Change in volume per atom and maximum gap near the Fermi level of point defects in crystals that contain silicon

The table below lists the change in volume per atom and maximum gap near the Fermi level of 12 point defects in crystals that contain silicon, calculated with LDA in GPAW 26.7.0.

```
crystal    crystal structure                      defect  change in volume (%)  max. gap near the Fermi level (eV)
SiO2                P4_2/mnm  Nb-doped, cell of 24 atoms                   6.1                               2.429
Mg2SiSnN4                I-4  Sb-doped, cell of 32 atoms                   4.0                               1.807
Si3Ge3N8                  R3  Sb-doped, cell of 28 atoms                   3.0                               1.674
Zr3Si5C8                 P-4  Sb-doped, cell of 32 atoms                   2.3                               0.310
SiGe2                 Pmn2_1  Sb-doped, cell of 24 atoms                   2.2                               0.271
SiC              zinc blende  Sn-doped, cell of 54 atoms                   1.7                               1.286
SiGe                wurtzite  Al-doped, cell of 36 atoms                   0.5                               0.264
Si5Ge3                 P-43m  Ga-doped, cell of 32 atoms                   0.4                               0.290
Si2Ge                   P3m1  As-doped, cell of 36 atoms                   0.2                               0.217
Si7Ge                   Pmm2   P-doped, cell of 32 atoms                  -1.2                               0.342
Si3Ge                   C2/m                       25% P                  -2.0                               0.229
Si4Ge5Sn                 I-4                       25% B                  -8.3                               0.234
```

Crystals with a larger change in volume per atom tend to have a larger maximum gap near the Fermi level as well. Compare Sb-doped SiGe2 and P-doped Si7Ge: the change in volume per atom is 2.2 % for Sb-doped SiGe2 and -1.2 % for P-doped Si7Ge, so Sb-doped SiGe2 has the larger change in volume per atom. Its maximum gap near the Fermi level, however, is smaller: 0.271 eV against 0.342 eV. A further exception is Sb-doped Zr3Si5C8. Its change in volume per atom is larger than that of Sn-doped SiC (2.3 % against 1.7 %), yet its maximum gap near the Fermi level is smaller (0.310 eV against 1.286 eV). The 8 crystals that contain germanium have a mean change in volume per atom of -0.7 %. The others have a mean of 3.5 %. The largest change in volume per atom in the table belongs to Nb-doped SiO2, with 6.1 %. The smallest belongs to Si4Ge5Sn with 25% B, with -8.3 %.